### Calculated gap between filled and empty levels and distance to the site's neighbours for point defects in crystals that contain chlorine

Below are the gap between filled and empty levels and distance to the site's neighbours of 13 point defects in crystals that contain chlorine. None of these numbers are measured. They come from PBEsol calculations done in the unnamed code.

```
crystal,crystal structure,defect,gap between filled and empty levels (eV),mean distance to neighbours (Å)
Cs5RbCl6,P-3m1,"I-doped, cell of 36 atoms",4.389,3.66
KCl,Immm,"Se-doped, −1% biaxial strain in the (110) plane, cell of 32 atoms",0.180,3.21
SrCl2,fluorite,"Na-doped, cell of 48 atoms",0.000,3.01
ZrTiP2Cl2,–,"Bi-doped, sheet, cell of 36 atoms",0.064,2.93
K4BrCl3,R-3m,"Ca-doped, +1% biaxial strain in the (0001) plane, cell of 32 atoms",0.000,2.79
Cd2H2BrClO2,P3m1,"S-doped, cell of 32 atoms",0.000,2.73
LiCl,rock salt,"Ag-doped, cell of 54 atoms",4.390,2.66
MnNiCl4,–,"25% In, sheet",0.024,2.52
InAgAsCl,P3m1,11.1% Zn,0.000,2.40
K2PtCl4,P4/mmm,"Se-doped, cell of 28 atoms",0.185,2.33
LiH3C3N3ClO3,R3m,"Se-doped, cell of 56 atoms",0.218,2.12
Li5NCl2,R-3m,"O-doped, cell of 32 atoms",0.000,2.10
KClO3,P2_1/m,"Se-doped, cell of 40 atoms",0.733,1.67
```

In this table there is no clear relation between the gap between filled and empty levels and the distance to the site's neighbours. Looking at the distance to the site's neighbours, the range runs from 1.67 Å for Se-doped KClO3 up to 3.66 Å for I-doped Cs5RbCl6.